Listed are 6 point defects in crystals that contain selenium with their change in volume per atom and maximum gap near the Fermi level, each calculated with PBE in VASP 6.6.1.

| crystal | crystal structure | defect | change in volume (%) | max. gap near the Fermi level (eV) |
|---|---|---|---|---|
| BaMgSe2 | R-3m | P-doped, cell of 28 atoms | −0.381 | 1.170 |
| CdPb2SeS2 | P3m1 | In-doped, cell of 24 atoms | 0.663 | 0.305 |
| Mg3Se2S | P3m1 | Sb-doped, cell of 24 atoms | 3.727 | 1.365 |
| Zn3SeS2 | Cm | P-doped, cell of 36 atoms | −0.880 | 1.456 |
| Zn4Cd4Te7Se | Pm | 25% Al | 2.296 | 0.559 |
| Pb4SeS3 | R-3m | 6.25% Au | −1.037 | 0.383 |

The change in volume per atom ranges from −1.037 % for Pb4SeS3 with 6.25% Au to 3.727 % for Sb-doped Mg3Se2S. Across these crystals, the change in volume per atom gives no clear indication of the maximum gap near the Fermi level.